Calculated minimum direct gaps for crystals that contain tungsten

None of the values in this table are measured. The minimum direct gaps of these 8 crystals that contain tungsten come from PBE calculations carried out in Elk. Before these calculations, the structures had been relaxed with PBE+D3(BJ), which is not the method used for the values here. One column is not a result of the calculations at all: the mean atomic mass is given by the formula.

```
crystal	structure	mean atomic mass (u)	minimum direct gap (eV)
WMoS4	P-6m2	68.0	1.5
WSeS	P-6m2	98.3	1.0
WSeS	R3m	98.3	1.8
WMoO4	P-6m2	57.3	1.3
WSeS	P-3m1	98.3	1.7
WS2	R3m	82.7	1.9
WSe2	P6_3/mmc	113.9	1.6
WMoSe2S2	P3m1	83.6	1.5
```

Knowing the mean atomic mass of a crystal here tells you little about its minimum direct gap. The minimum direct gap runs from 1.0 eV for WSeS (P-6m2) up to 1.9 eV for WS2.